**Computed minimum direct gaps, crystals that contain nitrogen**

The table lists the minimum direct gaps of 10 crystals that contain nitrogen, calculated with WC in Quantum ESPRESSO 7.5. All structures were taken from an earlier relaxation with r2SCAN. The mean atomic mass is not a calculated result. It follows from the chemical formula.

| crystal | minimum direct gap (eV) | mean atomic mass (u) |
|---|---|---|
| ScInN2 (Pmmn) | 1.91 | 46.9 |
| AlBN2 (P3m1) | 4.90 | 16.5 |
| SrSn6N8 (Imm2) | 1.60 | 60.8 |
| Ba2CdN2 (I4/mmm) | 0.44 | 83.0 |
| Zr3N4 (R-3m) | 1.11 | 47.1 |
| YScIn2N4 (P2/m) | 1.95 | 52.4 |
| Sr2CrN3 (P-1) | 0.77 | 44.9 |
| SrSi6N8 (Imm2) | 3.57 | 24.5 |
| TiGeN2O (Cc) | 2.69 | 32.9 |
| Al3Ga5N8 (P3m1) | 2.46 | 33.9 |

Mean atomic mass and minimum direct gap mostly change in opposite directions, with higher mean atomic masses going along with smaller minimum direct gaps. Compare YScIn2N4 and Sr2CrN3. With 52.4 u, the mean atomic mass of YScIn2N4 is higher than the 44.9 u of Sr2CrN3, yet its minimum direct gap, 1.95 eV, is larger than 0.77 eV. No crystal in the table exceeds the minimum direct gap of AlBN2, 4.90 eV, and none falls below that of Ba2CdN2, 0.44 eV.